The 10 films that contain aluminium in the table below are compared by their surface energy, mean nearest-neighbour distance and ionisation energy, which were computed with VASP 6.6.1 at the LDA level.

| crystal | crystal structure | film | surface energy (J/m²) | mean nearest-neighbour distance (Å) | ionisation energy (eV) |
|---|---|---|---|---|---|
| InAlSb2(11-20) | R3m | 6.7 Å | 0.6 | 2.689 | 4.962 |
| Al5SbAs3P(11-20) | R3m | 6.0 Å | 0.9 | 2.425 | 5.325 |
| Al3As2P(100) | I-4m2 | 5.9 Å | 1.0 | 2.386 | 5.599 |
| Al2Ga2InP5(100) | Imm2 | 5.8 Å | 1.0 | 2.354 | 5.486 |
| Al5AsP4(11-20) | R3m | 5.8 Å | 1.1 | 2.340 | 5.674 |
| Al3AsP2(100) | Imm2 | 3.9 Å | 0.8 | 2.303 | 6.065 |
| ScAlN2(11-20) | P-6m2 | 5.2 Å | 1.7 | 1.946 | 3.867 |
| AlInO3(11-20) | R3c | 7.7 Å | 1.6 | 1.893 | 6.864 |
| AlN(10-10) | wurtzite | 21.4 Å | 2.5 | 1.855 | 5.890 |
| TaAlO4(100) | I-4m2 | 7.6 Å | 1.2 | 1.853 | 7.268 |

Of all the crystals in the table, TaAlO4(100) has the highest ionisation energy at 7.268 eV, while ScAlN2(11-20) has the lowest ionisation energy at 3.867 eV. There is a tendency in the table for a larger mean nearest-neighbour distance to go together with a lower ionisation energy, even if not every crystal fits it. When Al3As2P(100) and ScAlN2(11-20) are compared, the tendency is reversed: Al3As2P(100) has the larger mean nearest-neighbour distance, 2.386 Å against 1.946 Å, yet its ionisation energy is higher, 5.599 eV against 3.867 eV. Although the mean nearest-neighbour distance of AlN(10-10) (1.855 Å) is almost equal to that of TaAlO4(100) (1.853 Å), the two crystals differ clearly in ionisation energy, with 5.890 eV and 7.268 eV.